**On the mean nearest-neighbour distance, surface energy and density of states near the Fermi level of films with (100) faces that contain boron**

The table below lists the mean nearest-neighbour distance, surface energy and density of states near the Fermi level of 9 films with (100) faces that contain boron, as they were calculated with PBE in VASP.

| crystal | crystal structure | film | mean nearest-neighbour distance (Å) | surface energy (J/m²) | DOS within 0.2 eV of the Fermi level (states/eV per atom) |
|---|---|---|---|---|---|
| LaNi2B2C(100) | I4/mmm | 5.7 Å | 1.862 | 1.70 | 0.54 |
| LuNi2B2C(100) | I4/mmm | 8.7 Å | 1.832 | 2.24 | 0.57 |
| YNi2B2C(100) | I4/mmm | 7.1 Å | 1.835 | 2.14 | 0.49 |
| YFe2B2(100) | I4/mmm | 5.4 Å | 2.104 | 2.59 | 0.63 |
| LaNiBN(100) | P4/nmm | 7.5 Å | 1.864 | 1.50 | 0.52 |
| CoB(100) | Pnma | 5.2 Å | 1.901 | 2.98 | 0.83 |
| Mo3B2(100) | P4/mbm | 9.0 Å | 2.124 | 3.00 | 0.48 |
| OsB2(100) | Pmmn | 4.3 Å | 1.880 | 2.71 | 0.43 |
| Co2MoB4(100) | Immm | 6.0 Å | 1.915 | 3.00 | 0.51 |

Averaged over the 4 crystals that contain nickel, the surface energy came to 1.90 J/m², against 2.86 J/m² for the remaining crystals. Where the surface energy was higher, the mean nearest-neighbour distance was mostly larger too. This did not hold for LuNi2B2C(100) and LaNiBN(100). The surface energy of LuNi2B2C(100) was higher (2.24 J/m² against 1.50 J/m²), while its mean nearest-neighbour distance was smaller (1.832 Å against 1.864 Å).